For 10 crystals of the CsCl type, the table gives the Young's modulus and Drude plasma energy as calculated with r2SCAN in VASP.

```
crystal  Young's modulus (GPa)  Drude plasma energy (eV)
AlIr                    291.66                       4.3
TiRu                    304.16                       4.7
ZrRu                    233.68                       4.7
AlNi                    219.23                       7.3
WMo                     371.98                       7.6
AlRu                    302.20                       8.1
NbW                     196.76                       8.3
NbMo                    210.72                       8.3
MgAu                     89.12                       9.0
TaNb                    142.25                       9.0
```

In most cases, a crystal whose Drude plasma energy is higher has a lower Young's modulus. An exception: WMo, with a higher Drude plasma energy than AlIr (7.6 eV against 4.3 eV), has a Young's modulus of 371.98 GPa, which is higher than the 291.66 GPa of AlIr. Likewise, AlRu has a higher Drude plasma energy than ZrRu (8.1 eV vs. 4.7 eV) and nevertheless a higher Young's modulus (302.20 GPa vs. 233.68 GPa).